**Calculated density and Debye temperature for crystals of space group Imma**

The table lists the density and Debye temperature of 12 crystals of space group Imma. All values were calculated with PBEsol in VASP.

| crystal | density (g/cm³) | elastic Debye temperature (K) |
|---|---|---|
| Mg2H3F | 1.897 | 663 |
| AlGaH6 | 1.801 | 585 |
| Y2HfTiO7 | 6.419 | 576 |
| MgGaInO4 | 5.561 | 511 |
| SrPbO3 | 7.671 | 329 |
| TiSnS4 | 3.851 | 308 |
| Sr3SiO | 4.082 | 271 |
| K2Mg2SbP | 2.741 | 264 |
| HfSnS4 | 5.171 | 260 |
| K2Mg2SbAs | 3.084 | 247 |
| Sr3SiS | 3.244 | 217 |
| CsSnI2Br | 4.467 | 133 |

The density does not predict the Debye temperature here. No clear tendency is visible. The mean density is 5.933 g/cm³ for the 4 crystals that contain oxygen, and 3.282 g/cm³ for the rest. The density ranges from 1.801 g/cm³ for AlGaH6 to 7.671 g/cm³ for SrPbO3.